# Table of computed surface energy and mean nearest-neighbour distance for films that contain nitrogen

We compute the surface energy and mean nearest-neighbour distance of 9 films that contain nitrogen with PBEsol, using GPAW, and collect the results in the table below.

```
crystal          crystal structure   film  surface energy (J/m²)  mean nearest-neighbour distance (Å)
AlBN2(010)                  Pmc2_1  5.0 Å                  2.802                                1.638
Si2GeN4(010)                P2_1/m  4.4 Å                  2.716                                1.709
WN(10-10)                NiAs type  7.3 Å                  2.345                                2.113
ScAlInN3(11-20)               P3m1  6.2 Å                  2.129                                2.016
TiAl2N3(010)                  Pmmn  8.2 Å                  1.560                                2.003
YScInN3(110)                  I4mm  9.3 Å                  0.980                                2.234
Sn3N4(0001)                 P6_3/m  3.4 Å                  0.901                                2.012
Ca2AuN(010)                   Cmcm  7.3 Å                  0.685                                2.482
CaN2(100)                   I4/mmm  5.3 Å                  0.662                                1.614
```

Across the table, the surface energy gives no clear indication of the mean nearest-neighbour distance. The table spans mean nearest-neighbour distance values between 1.614 Å, for CaN2(100), and 2.482 Å, for Ca2AuN(010).